Summary of Poisson's ratio, shear modulus and elastic constant C12 across crystals of three elements

I've put the Poisson's ratio, shear modulus and elastic constant C12 of 12 crystals of three elements into the table below. The figures come from PBEsol calculations run in VASP.

```json
[
  {"crystal": "CsGaF4", "structure": "I-4m2", "Poisson's ratio": 0.310, "shear modulus (GPa)": 7, "C12 (GPa)": 9.00},
  {"crystal": "CdCoO2", "structure": "P-4m2", "Poisson's ratio": 0.437, "shear modulus (GPa)": 17, "C12 (GPa)": 115.61},
  {"crystal": "Li2MgIn", "structure": "Heusler", "Poisson's ratio": 0.214, "shear modulus (GPa)": 23, "C12 (GPa)": 27.34},
  {"crystal": "Li2AlAg", "structure": "F-43m", "Poisson's ratio": 0.267, "shear modulus (GPa)": 31, "C12 (GPa)": 46.49},
  {"crystal": "ScPdAs", "structure": "half-Heusler", "Poisson's ratio": 0.338, "shear modulus (GPa)": 44, "C12 (GPa)": 102.62},
  {"crystal": "InNi3Bi", "structure": "P-6m2", "Poisson's ratio": 0.346, "shear modulus (GPa)": 44, "C12 (GPa)": 133.43},
  {"crystal": "LiIn2Ru", "structure": "Heusler", "Poisson's ratio": 0.315, "shear modulus (GPa)": 46, "C12 (GPa)": 95.32},
  {"crystal": "YGa3N4", "structure": "P-43m", "Poisson's ratio": 0.342, "shear modulus (GPa)": 56, "C12 (GPa)": 132.69},
  {"crystal": "MgGeO2", "structure": "R-3m", "Poisson's ratio": 0.300, "shear modulus (GPa)": 64, "C12 (GPa)": 78.73},
  {"crystal": "Al2NiRh", "structure": "P4/mmm", "Poisson's ratio": 0.304, "shear modulus (GPa)": 86, "C12 (GPa)": 146.72},
  {"crystal": "NiPtRu2", "structure": "P4/mmm", "Poisson's ratio": 0.298, "shear modulus (GPa)": 140, "C12 (GPa)": 203.13},
  {"crystal": "TaNbRu6", "structure": "P4/mmm", "Poisson's ratio": 0.290, "shear modulus (GPa)": 147, "C12 (GPa)": 225.76}
]
```

The elastic constant C12 is highest for TaNbRu6, at 225.76 GPa, and lowest for CsGaF4, at 9.00 GPa. On the whole, crystals with a higher elastic constant C12 also have a higher shear modulus, though not without exceptions. InNi3Bi has a higher elastic constant C12 than MgGeO2 (133.43 GPa against 78.73 GPa), but its shear modulus, 44 GPa, is lower than that of MgGeO2, 64 GPa. Averaged over the 3 crystals that contain ruthenium, the elastic constant C12 is 174.74 GPa. For the others it is 88.07 GPa.